This table lists the transverse speed of sound, lattice parameter a, longitudinal speed of sound and bulk modulus of 7 crystals of space group P-42m, calculated with PET-MAD-S 1.6 in UPET 0.3.1.

```
crystal    transverse speed of sound (km/s)  a (Å)  longitudinal speed of sound (km/s)  bulk modulus (GPa)
Y4P2SeS2                                1.7  6.486                                4.33                  51
In4SbAs2P                               2.1  6.171                                3.98                  54
In4SbAsP2                               2.2  6.103                                4.16                  57
Al4Sb2AsP                               3.0  5.859                                5.33                  60
AlGaB2As4                               3.7  5.173                                6.11                  91
Y2TiAlN4                                3.4  4.850                                6.99                 147
YAl2GaN4                                4.0  4.603                                7.71                 172
```

The bulk modulus ranges from 51 GPa for Y4P2SeS2 up to 172 GPa for YAl2GaN4. The lattice parameter a and the bulk modulus put the crystals in exactly opposite orders here.